**Computed formation energy, Young's modulus and bulk modulus of selected crystals of space group Cm**

The formation energy, Young's modulus and bulk modulus given here for 9 crystals of space group Cm are calculated values (SevenNet-0, SevenNet).

| crystal | formation energy (eV/atom) | Young's modulus (GPa) | bulk modulus (GPa) |
|---|---|---|---|
| AlIn3Sb2P2 | -0.18 | 44 | 46.4 |
| Si2Sn3 | 0.14 | 45 | 51.1 |
| Al2Ga3InAs2N4 | -0.31 | 77 | 79.9 |
| Gd3GaO6 | -2.96 | 83 | 63.6 |
| Al7As2P3N2 | -0.61 | 92 | 96.1 |
| TaNb2Al7Co2 | -0.32 | 97 | 157.1 |
| Mg3ZnCdO5 | -2.08 | 104 | 110.8 |
| TaNbAs2P2 | -0.56 | 116 | 141.6 |
| YSc3ZrHfO10 | -3.54 | 147 | 149.3 |

Crystals with a higher Young's modulus tend to have a lower formation energy, although not without exception. An exception is TaNbAs2P2: its Young's modulus is higher than that of Gd3GaO6 (116 GPa against 83 GPa), yet its formation energy is higher (-0.56 eV/atom against -2.96 eV/atom). The formation energy ranges from -3.54 eV/atom for YSc3ZrHfO10 to 0.14 eV/atom for Si2Sn3.